For 12 crystals that contain selenium, the effective electron masses given here were calculated with PBE+D3(BJ), using VASP. While the other quantities are calculated, the mean atomic mass is fixed by the chemical formula.

\begin{tabular}{lrr}
\hline
crystal & electron mass (mₑ) & mean atomic mass (u) \\
\hline
Al4SeS3 (P-3m1) & 0.541 & 35 \\
MgZn3Se2S2 (P3m1) & 0.158 & 55 \\
Se5S4 (P1) & 0.239 & 58 \\
Bi2SeO5 (Aem2) & 0.638 & 72 \\
SnSeS (Pmn2\_1) & 0.281 & 77 \\
AuAsP2Se7 (C2) & 0.389 & 81 \\
Sc4SbAs3Te4Se8 (R3m) & 0.633 & 83 \\
Sn2Se3S (P3m1) & 0.285 & 84 \\
In2SeS (P-3m1) & 0.103 & 85 \\
YAgTeSe (R3m) & 0.733 & 101 \\
Sc3BiTe5Se (Cm) & 0.309 & 106 \\
W2Te3Se (P-6m2) & 0.448 & 138 \\
\hline
\end{tabular}

For this set of crystals, knowing the effective electron mass gives little indication of the mean atomic mass. Separating the 6 crystals that contain sulfur from the others gives mean effective electron mass values of 0.268 mₑ and 0.525 mₑ respectively.